# Silicon vacancies compared by density of states near the Fermi level and maximum shift of a host atom

Below are the density of states near the Fermi level and maximum shift of a host atom of 13 silicon vacancies. All values come from r2SCAN calculations run in GPAW.

```
crystal     crystal structure                                                      defect  DOS within 0.4 eV of the Fermi level (states/eV per atom)  max. shift of a host atom (Å)
TiCoSi                  P-62m        Si vacancy (next to 3 Co and 6 Ti), cell of 26 atoms                                                       0.59                           0.23
Si4GeC                   P3m1                  Si vacancy (site 3 of 4), cell of 23 atoms                                                       0.17                           0.47
TiTaSi4                P2_1/m                  Si vacancy (site 4 of 4), cell of 23 atoms                                                       0.30                           0.13
SiGeSn                   P3m1        Si vacancy (next to 3 Si and 1 Sn), cell of 23 atoms                                                       0.23                           2.00
SiP2                     Pa-3                                Si vacancy, cell of 23 atoms                                                       0.30                           0.07
NiSi2                fluorite                                Si vacancy, cell of 23 atoms                                                       0.23                           0.06
WMo3Si4Ge4               P4mm  Si vacancy (next to 4 Ge, 5 Mo and 1 Si), cell of 23 atoms                                                       0.38                           0.15
Li2Si                    R-3m                                Si vacancy, cell of 23 atoms                                                       0.25                           0.59
V3Si                    Pm-3n                                Si vacancy, cell of 31 atoms                                                       1.17                           0.05
Si4GeC3                  Amm2                  Si vacancy (next to 3 C), cell of 31 atoms                                                       0.07                           1.83
FePdSi4                  R-3m                  Si vacancy (7-fold site), cell of 23 atoms                                                       0.44                           0.14
Si7C                    P-43m                  Si vacancy (next to 1 C), cell of 31 atoms                                                       0.18                           0.40
Li2Ga2SiGe              P-4m2                                Si vacancy, cell of 23 atoms                                                       0.12                           2.12
```

Looking at the density of states near the Fermi level, the Si vacancy in V3Si comes out on top with 1.17 states/eV per atom, and the Si vacancy in Si4GeC3 comes last with 0.07 states/eV per atom. The density of states near the Fermi level and the maximum shift of a host atom mostly move in opposite directions here. A crystal with a higher density of states near the Fermi level usually has a smaller maximum shift of a host atom. The trend does not hold for the Si vacancy in TiCoSi and the Si vacancy in NiSi2. The density of states near the Fermi level is 0.59 states/eV per atom for the Si vacancy in TiCoSi and 0.23 states/eV per atom for the Si vacancy in NiSi2, while the maximum shift of a host atom is 0.23 Å for the Si vacancy in TiCoSi, which is larger than the 0.06 Å of the Si vacancy in NiSi2. The mean density of states near the Fermi level is 0.14 states/eV per atom for the group of 3 crystals that contain carbon, against 0.40 states/eV per atom outside that group.